# A survey of maximum atomic spin moment and maximum gap near the Fermi level in point defects in crystals that contain oxygen

The following table gathers calculated values of the maximum atomic spin moment and maximum gap near the Fermi level for 6 point defects in crystals that contain oxygen. All of them come from r2SCAN+D4 calculations carried out in VASP. The geometries used here come from an earlier relaxation with PBE.

| crystal | crystal structure | defect | max. spin moment of an atom (μB) | max. gap near the Fermi level (eV) |
|---|---|---|---|---|
| AlGaO3 | Cm | Ga vacancy (6-fold site), cell of 29 atoms | 0.54 | 3.481 |
| ZnBeO2 | P3m1 | Zn vacancy, cell of 35 atoms | 0.35 | 2.767 |
| Si2N2O | Cmc2_1 | N vacancy, cell of 29 atoms | 0.18 | 1.735 |
| SiO2 | P4_2/mnm | P-doped, −3.6% biaxial strain in the (001) plane, cell of 24 atoms | 0.42 | 1.545 |
| Mg3ZnO4 | P4/mmm | P-doped, +1.6% biaxial strain in the (001) plane, cell of 32 atoms | 0.20 | 1.506 |
| Li2CuO2 | Immm | Li-on-Cu antisite, cell of 25 atoms | 0.54 | 1.075 |

Knowing the maximum gap near the Fermi level of a crystal here tells us little about its maximum atomic spin moment, since the two do not appear to be related in any clear way.